Computed density of states near the Fermi level, change in volume per atom, substitution energy and distance to the site's neighbours for point defects in crystals that contain aluminium

We calculated the density of states near the Fermi level, change in volume per atom, substitution energy and distance to the site's neighbours of 10 point defects in crystals that contain aluminium with r2SCAN, running the calculations in GPAW. The table gathers the results.

| crystal | crystal structure | defect | DOS within 0.4 eV of the Fermi level (states/eV per atom) | change in volume (%) | substitution energy (eV) | mean distance to neighbours (Å) |
|---|---|---|---|---|---|---|
| AlPtMo6 | Pm-3 | Au-doped, cell of 32 atoms | 0.63 | 0.4 | 1.3 | 2.812 |
| V2AlC | P6_3/mmc | Zn-doped, cell of 32 atoms | 0.54 | 0.0 | 0.6 | 2.810 |
| BaAlSi | P-6m2 | La-doped, cell of 24 atoms | 0.43 | -2.5 | -0.4 | 3.490 |
| YAl2 | cubic Laves | Si-doped, cell of 24 atoms | 0.42 | -1.1 | 0.0 | 2.778 |
| TiAlCu2 | Heusler | Cd-doped, cell of 32 atoms | 0.40 | 1.0 | 0.9 | 2.670 |
| Ta2Al5Ag | P4/mmm | Pb-doped, cell of 32 atoms | 0.37 | 1.1 | -0.5 | 2.903 |
| Al5Ni2 | P6_3/mmc | Ag-doped, cell of 28 atoms | 0.31 | 3.3 | 2.7 | 2.585 |
| Al3Cu2 | P-3m1 | Au-doped, cell of 30 atoms | 0.23 | 1.8 | -0.2 | 2.705 |
| AlB2 | P6/mmm | Zn-doped, cell of 24 atoms | 0.12 | 0.6 | 0.7 | 2.401 |
| NbAlRu2 | Heusler | Ta-doped, cell of 32 atoms | 0.07 | 0.0 | -0.3 | 2.666 |

Start by finding the ends of the range. La-doped BaAlSi has the largest distance to the site's neighbours in the table, 3.490 Å, and Zn-doped AlB2 has the smallest distance to the site's neighbours, 2.401 Å. In this table, density of states near the Fermi level and distance to the site's neighbours tend to move in the same direction, with a higher density of states near the Fermi level in most cases pairing with a larger distance to the site's neighbours. Au-doped AlPtMo6 and La-doped BaAlSi run against this tendency. Au-doped AlPtMo6 has the higher density of states near the Fermi level of the two (0.63 states/eV per atom and 0.43 states/eV per atom), while its distance to the site's neighbours is smaller (2.812 Å and 3.490 Å). The same kind of deviation appears for Zn-doped V2AlC and Pb-doped Ta2Al5Ag. Although Zn-doped V2AlC has the higher density of states near the Fermi level of the two (0.54 states/eV per atom versus 0.37 states/eV per atom), its distance to the site's neighbours is smaller: 2.810 Å for Zn-doped V2AlC and 2.903 Å for Pb-doped Ta2Al5Ag.